### Results for point defects in crystals that contain lithium: change in volume per atom and density of states near the Fermi level

The table covers 14 point defects in crystals that contain lithium. Their change in volume per atom and density of states near the Fermi level were obtained from calculations with PBEsol in VASP.

```
crystal     crystal structure                                           defect  change in volume (%)  DOS within 0.4 eV of the Fermi level (states/eV per atom)
Li2Fe2AsP                P4mm                                         6.25% Mg                 0.412                                                      0.518
NaLiPd6                  C2/m  8.33% Pt, +2% biaxial strain in the (001) plane                 0.198                                                      0.981
Li2MgMnPd4               R-3m                                           25% In                 7.409                                                      0.445
Li2AgP               P6_3/mmc                       Zn-doped, cell of 24 atoms                −0.837                                                      0.102
Li                       R-3m                       Au-doped, cell of 48 atoms                −2.930                                                      0.459
Li3Mg3Ag2                Amm2                       Sn-doped, cell of 32 atoms                 0.821                                                      0.355
LiSc2Pt               Heusler                       Ti-doped, cell of 32 atoms                −0.905                                                      0.693
LiIr                  WC type                       Co-doped, cell of 36 atoms                −0.743                                                      0.621
Li5Al4                  P-3m1                       Fe-doped, cell of 36 atoms                −1.561                                                      0.271
Li2AlAuAs2                R3m                                           25% Cd                 9.264                                                      0.243
Li4InAgSn2               R-3m                       Zn-doped, cell of 32 atoms                −0.031                                                      0.274
LiAu3              Cu3Au type                                           25% Pd                 1.062                                                      0.282
Li3MgAl4                P-4m2                       Cd-doped, cell of 32 atoms                 1.980                                                      0.329
LiZn2Ni               Heusler                                          12.5% W                 0.876                                                      0.448
```

NaLiPd6 with 8.33% Pt marks the upper end of the density of states near the Fermi level range with 0.981 states/eV per atom, and Zn-doped Li2AgP the lower end with 0.102 states/eV per atom. Sorting by change in volume per atom leaves the density of states near the Fermi level without a recognizable pattern. Crystals that contain silver, 3 in total, average 0.244 states/eV per atom in density of states near the Fermi level. The remaining crystals average 0.481 states/eV per atom.